Each row is one of 7 crystals of space group F222 that contain germanium, and the columns give its bulk modulus and lattice parameter b as calculated with SevenNet-0 using SevenNet.

| crystal | bulk modulus (GPa) | b (Å) |
|---|---|---|
| LuVGe4 | 88.6 | 8.6927 |
| ScVGe4 | 105.1 | 8.5816 |
| ZrVGe4 | 118.4 | 8.6380 |
| TiVGe4 | 127.5 | 8.4653 |
| TiNbGe4 | 129.5 | 8.6189 |
| TiMoSi2Ge2 | 159.0 | 8.5040 |
| TiWSi2Ge2 | 168.2 | 8.3539 |

As a rule, the higher the bulk modulus, the smaller the lattice parameter b, though not without exceptions. An exception is ZrVGe4: its bulk modulus is higher than that of ScVGe4 (118.4 GPa against 105.1 GPa), yet its lattice parameter b is larger (8.6380 Å against 8.5816 Å).

Among these crystals, LuVGe4 has the lowest bulk modulus (88.6 GPa) and TiWSi2Ge2 the highest (168.2 GPa). The 4 crystals that contain vanadium have a mean bulk modulus of 109.9 GPa, the others one of 152.2 GPa.